For 18 crystals of space group I4/mmm that contain arsenic, the table gives the formation energy and maximum atomic spin moment. These are calculated values, obtained with PBE in VASP. Unlike the other columns, the mean atomic mass is taken from the formula rather than calculated.

| crystal | mean atomic mass (u) | formation energy (eV/atom) | max. spin moment of an atom (μB) |
|---|---|---|---|
| BaCo2As2 | 81.0 | -0.61 | 0.5 |
| Sr2Co6As5 | 69.5 | -0.49 | 0.2 |
| Sr2Mn6As5 | 67.7 | -0.47 | 3.4 |
| Ba2Co4Cu2As5 | 77.9 | -0.45 | 0.0 |
| BaMnBiAs | 119.0 | -0.61 | 3.7 |
| EuFe2As2 | 82.7 | -0.60 | 6.5 |
| KMn2As2 | 59.8 | -0.34 | 2.0 |
| LaCo2As2 | 81.3 | -0.76 | 0.8 |
| NdPd2As2 | 101.4 | -0.86 | 3.1 |
| Ca2CoPd2As4 | 72.4 | -0.71 | 0.0 |
| LaMnBiAs | 119.4 | -0.64 | 3.2 |
| KCr2As2 | 58.6 | -0.25 | 2.6 |
| SrCo2As2 | 71.1 | -0.61 | 0.5 |
| Sc2Co3As4 | 62.9 | -0.67 | 0.0 |
| Ca2Co6As5 | 62.2 | -0.49 | 0.5 |
| EuRh2As2 | 101.5 | -0.82 | 6.5 |
| Ca2Mn6As5 | 60.3 | -0.41 | 2.2 |
| Ca2Co3As4 | 61.8 | -0.58 | 0.2 |

Of all the crystals listed, KCr2As2 has the highest formation energy (-0.25 eV/atom) and NdPd2As2 the lowest (-0.86 eV/atom). Crystals with a higher formation energy mostly have a lower mean atomic mass, though the trend is not strict. One exception is Ba2Co4Cu2As5, with a formation energy of -0.45 eV/atom and a mean atomic mass of 77.9 u, compared with Sc2Co3As4, with a formation energy of -0.67 eV/atom and a mean atomic mass of 62.9 u. Its formation energy is higher, but its mean atomic mass is higher. With almost equal formation energy (-0.61 eV/atom for BaMnBiAs, -0.60 eV/atom for EuFe2As2), these two still differ clearly in mean atomic mass: 119.0 u against 82.7 u.